Ionisation energy and minimum direct gap of films with (100) faces

Below are the ionisation energy and minimum direct gap of 19 films with (100) faces. Each value was computed with HSEsol in VASP. Structural relaxation preceded the calculations and was done with PBEsol.

```
crystal            crystal structure                    film  ionisation energy (eV)  minimum direct gap (eV)
MgSiO3(100)                        –  12 Å, O at the surface                     9.1                      6.5
ZrO2(100)                          –   7 Å, O at the surface                     7.0                      5.0
AlPS4(100)                       I-4                   5.5 Å                     6.9                      4.1
TiO2(100)                   P4_2/mnm                   9.2 Å                     8.8                      4.0
LiCuBr2(100)                  Pmn2_1                   8.0 Å                     6.4                      3.7
BaZnSO(100)                     Cmcm                   9.8 Å                     5.3                      3.2
Al3Ga2As3P2(100)                Imm2                   7.9 Å                     5.8                      2.2
Si5Ge(100)                      Imm2         5.8 Å, H-capped                     5.3                      2.1
Al5As2P3(100)                   Imm2                   7.9 Å                     6.1                      2.0
Al2AsP(100)                   Pmn2_1                   7.9 Å                     6.1                      1.9
HgCdTe2(100)                  Pmn2_1                   9.2 Å                     5.8                      1.9
SiGe(100)                       Pmma         7.9 Å, H-capped                     5.0                      1.8
AlGaInAs3(100)                  Imm2                   8.2 Å                     5.5                      1.8
GaInS2(100)                   Pmn2_1                   5.7 Å                     6.3                      1.5
ScAlAsP(100)                  Pmn2_1                   6.1 Å                     5.1                      1.5
ZnHg2Te2Se(100)                 Imm2                   6.6 Å                     5.5                      1.5
Sr2Zn2SbAsF2(100)                  –  8 Å, Sb at the surface                     3.6                      1.2
PaSbAs(100)                        –  9 Å, As at the surface                     4.5                      0.6
Ca2ZrGeB2P2(100)                   –  8 Å, Zr at the surface                     3.5                      0.5
```

The ionisation energy is highest for MgSiO3(100) (9.1 eV) and lowest for Ca2ZrGeB2P2(100) (3.5 eV). In most of the table, where the minimum direct gap is larger, the ionisation energy is higher as well. The tendency does not hold for BaZnSO(100) and GaInS2(100). The minimum direct gap of BaZnSO(100), 3.2 eV, is larger than that of GaInS2(100), 1.5 eV, but its ionisation energy, 5.3 eV, is lower than the 6.3 eV of GaInS2(100). The 4 crystals that contain oxygen have a mean ionisation energy of 7.5 eV. For the others the mean is 5.4 eV.